A table of manganese-doped crystals and their distance to the site's neighbours and substitution energy

Below are calculated distance to the site's neighbours and substitution energy for 10 manganese-doped crystals. The calculations used PET-OMat-S and ran in UPET.

```json
[
  {"crystal": "TiSi2", "crystal structure": "Fddd", "defect": "Mn-doped, cell of 36 atoms", "mean distance to neighbours (Å)": 2.632, "substitution energy (eV)": 1.0},
  {"crystal": "WMo2", "crystal structure": "C2/m", "defect": "Mn-doped, cell of 36 atoms", "mean distance to neighbours (Å)": 2.723, "substitution energy (eV)": 0.6},
  {"crystal": "Al2Ga3InN6", "crystal structure": "P3m1", "defect": "Mn-doped, cell of 36 atoms", "mean distance to neighbours (Å)": 2.022, "substitution energy (eV)": 3.2},
  {"crystal": "ZnCdHgS3", "crystal structure": "P3m1", "defect": "Mn-doped, +2% biaxial strain in the (0001) plane, cell of 24 atoms", "mean distance to neighbours (Å)": 2.486, "substitution energy (eV)": 0.3},
  {"crystal": "TiNbAl3Co3", "crystal structure": "R-3m", "defect": "Mn-doped, cell of 32 atoms", "mean distance to neighbours (Å)": 2.719, "substitution energy (eV)": 0.2},
  {"crystal": "CuInS2", "crystal structure": "I-42d", "defect": "Mn-doped, cell of 32 atoms", "mean distance to neighbours (Å)": 2.405, "substitution energy (eV)": 0.1},
  {"crystal": "Nb", "crystal structure": "bcc", "defect": "Mn-doped, cell of 54 atoms", "mean distance to neighbours (Å)": 2.788, "substitution energy (eV)": 0.2},
  {"crystal": "HfIr3", "crystal structure": "Cu3Au type", "defect": "Mn-doped, cell of 32 atoms", "mean distance to neighbours (Å)": 2.727, "substitution energy (eV)": 2.9},
  {"crystal": "InN", "crystal structure": "rock salt", "defect": "Mn-doped, cell of 32 atoms", "mean distance to neighbours (Å)": 2.157, "substitution energy (eV)": 0.1},
  {"crystal": "SiGe5", "crystal structure": "C222_1", "defect": "Mn-doped, cell of 24 atoms", "mean distance to neighbours (Å)": 2.426, "substitution energy (eV)": 1.6}
]
```

Knowing the distance to the site's neighbours of a crystal in this table tells you little about its substitution energy. Mn-doped Nb has the largest distance to the site's neighbours in the table, at 2.788 Å. Mn-doped Al2Ga3InN6 has the smallest, at 2.022 Å. On average, the distance to the site's neighbours is 2.195 Å for the 3 crystals that contain indium, and 2.643 Å for the others. Mn-doped WMo2 and Mn-doped HfIr3 have nearly the same distance to the site's neighbours, 2.723 Å and 2.727 Å. Their substitution energy differs clearly, though: 0.6 eV against 2.9 eV.